The following table gives calculated distance to the site's neighbours and change in volume per atom for 8 point defects in crystals that contain cobalt. The calculations used SevenNet-l3i5+D3(BJ) and were carried out in SevenNet 0.13.0.

| crystal | crystal structure | defect | mean distance to neighbours (Å) | change in volume (%) |
|---|---|---|---|---|
| GaCo3SnS2 | R-3m | Zn-doped, cell of 28 atoms | 2.666 | 0.1 |
| ZrCoBi | half-Heusler | Sb-doped, cell of 24 atoms | 2.627 | -0.7 |
| Co4Si3Ge | R3 | Cu-doped, cell of 32 atoms | 2.571 | 0.9 |
| NbCoSn | I-4m2 | Ni-doped, −1.5% biaxial strain in the (001) plane, cell of 24 atoms | 2.564 | -0.1 |
| CoSi | P2_13 | 12.5% Al | 2.556 | 3.9 |
| Sr2LiCoN2 | P4_2/mnm | Ca-doped, cell of 24 atoms | 2.231 | 2.5 |
| LiCoO2 | R-3m | Sn-doped, +2% biaxial strain in the (0001) plane, cell of 52 atoms | 2.068 | 3.6 |
| La2MgCoO6 | R-3 | Ir-doped, cell of 40 atoms | 1.979 | 2.2 |

Sorting by distance to the site's neighbours and by change in volume per atom gives broadly opposite orders, since crystals with a larger distance to the site's neighbours tend to have a smaller change in volume per atom. CoSi with 12.5% Al and Ir-doped La2MgCoO6 go against this tendency. The distance to the site's neighbours of CoSi with 12.5% Al (2.556 Å) is larger than that of Ir-doped La2MgCoO6 (1.979 Å), yet its change in volume per atom (3.9 %) is larger than the change in volume per atom of Ir-doped La2MgCoO6 (2.2 %). With almost equal distance to the site's neighbours, 2.564 Å for Ni-doped NbCoSn and 2.556 Å for CoSi with 12.5% Al, the two crystals still differ clearly in change in volume per atom, at -0.1 % and 3.9 %.